The following 6 films that contain calcium are listed with their minimum direct gap and ionisation energy, as calculated with PBE+D3 in the program CP2K. The calculations start from structures that had already been relaxed with PBE.

| crystal | crystal structure | film | minimum direct gap (eV) | ionisation energy (eV) |
|---|---|---|---|---|
| Ca2NF(11-20) | R-3m | 5.3 Å | 0.52 | 2.75 |
| CaGa2P2(11-20) | P6_3/mmc | 3.9 Å | 0.69 | 3.83 |
| CaZn2As2(11-20) | P-3m1 | 4.2 Å | 1.53 | 4.71 |
| CaCd2As2(11-20) | P-3m1 | 4.5 Å | 1.08 | 4.73 |
| CaH2(100) | Pnma | 5.9 Å | 3.36 | 5.73 |
| BaCa2F6(010) | Immm | 11.7 Å | 5.16 | 7.01 |

There is a tendency for a higher ionisation energy to go with a larger minimum direct gap. One counterexample is CaCd2As2(11-20), whose ionisation energy of 4.73 eV is higher than that of CaZn2As2(11-20) (4.71 eV), although its minimum direct gap, 1.08 eV, is smaller than the 1.53 eV of CaZn2As2(11-20). Of the crystals in the table, BaCa2F6(010) has the highest ionisation energy at 7.01 eV, and Ca2NF(11-20) has the lowest, at 2.75 eV.